## Computed maximum shift of a host atom and outward shift of the neighbours of selected point defects in crystals that contain aluminium

This table contains calculated values of maximum shift of a host atom and outward shift of the neighbours for 16 point defects in crystals that contain aluminium. All calculations were done in MACE using MACE-MPA-0.

```
crystal     crystal structure                                                defect  max. shift of a host atom (Å)  mean outward shift of neighbours (Å)
Al2GaInO6                  Cm            Al vacancy (4-fold site), cell of 29 atoms                           0.54                                 0.301
TiTaAl6                P4/mmm                          Ta vacancy, cell of 31 atoms                           0.14                                -0.029
Al3InP4                 I-42m            Al vacancy (site 2 of 2), cell of 31 atoms                           0.13                                -0.127
La3Al3N2O6                 Cm     La-on-Al antisite (3-fold site), cell of 28 atoms                           0.54                                 0.184
AlAg                     R-3m                          Al vacancy, cell of 31 atoms                           0.04                                -0.028
Al3AsN2                  Imm2                          As vacancy, cell of 29 atoms                           0.32                                -0.056
AlGa4As5                 Imm2    Ga-on-As antisite (next to 4 Ga), cell of 30 atoms                           0.03                                -0.012
Al5SbAs4                I-4m2            Al vacancy (site 2 of 3), cell of 29 atoms                           0.23                                -0.215
LaYAl2O6                 Imm2                    Y-on-La antisite, cell of 60 atoms                           0.12                                -0.041
Al3GaSb3As                R3m  Sb vacancy (next to 1 Al and 3 Ga), cell of 31 atoms                           1.06                                -0.319
Ti2AlN               P6_3/mmc                           N vacancy, cell of 31 atoms                           0.03                                 0.034
Al2GaAsP2                  Cm             P vacancy (site 2 of 4), cell of 23 atoms                           0.59                                -0.084
AlSb              zinc blende                   Sb-on-Al antisite, cell of 32 atoms                           0.20                                 0.201
Al4Ga3As6P                R3m     As-on-Al antisite (site 1 of 4), cell of 42 atoms                           0.10                                 0.063
Al3Ga2InN6               P3m1            Ga vacancy (site 1 of 2), cell of 35 atoms                           0.33                                 0.223
TiTa4Al18W               Cmmm            Ta vacancy (site 2 of 2), cell of 47 atoms                           0.21                                -0.040
```

For the 3 crystals that contain antimony, the mean maximum shift of a host atom is 0.50 Å. The rest have a mean of 0.24 Å. Comparing the outward shift of the neighbours with the maximum shift of a host atom for these crystals gives no clear relation.